The following table holds calculated volume per atom, transverse speed of sound and longitudinal speed of sound for 9 crystals that contain silver. VASP was used with SOGGA for all of them.

```
crystal       structure  volume per atom (Å³)  transverse speed of sound (km/s)  longitudinal speed of sound (km/s)
CaMgGaAgSe4         I-4                  26.8                              1.36                               3.720
NaGa2AgSe4          I-4                  25.1                              1.47                               3.520
InAgTeSe     I2_12_12_1                  29.7                              1.51                               3.370
AgInTe2           I-42d                  32.6                              1.54                               3.277
InAgSe2           I-42d                  27.0                              1.54                               3.565
GaAgSe2           I-42d                  24.0                              1.74                               3.852
Mg2GaAgSe4        I-42m                  25.0                              1.85                               4.080
AgSi2P3              Cm                  18.9                              3.25                               6.340
CuAgSi4P6            Cm                  18.2                              3.61                               6.801
```

The largest volume per atom in the table belongs to AgInTe2, at 32.6 Å³. The smallest belongs to CuAgSi4P6, at 18.2 Å³. The longitudinal speed of sound and the volume per atom tend to move in opposite directions. There may be exceptions. Compare CaMgGaAgSe4 with NaGa2AgSe4. CaMgGaAgSe4 has a longitudinal speed of sound of 3.720 km/s, NaGa2AgSe4 one of 3.520 km/s. Still, CaMgGaAgSe4 has a larger volume per atom, with 26.8 Å³ against 25.1 Å³. The mean volume per atom is 29.8 Å³ for the 3 crystals that contain indium. It is 23.0 Å³ for the others.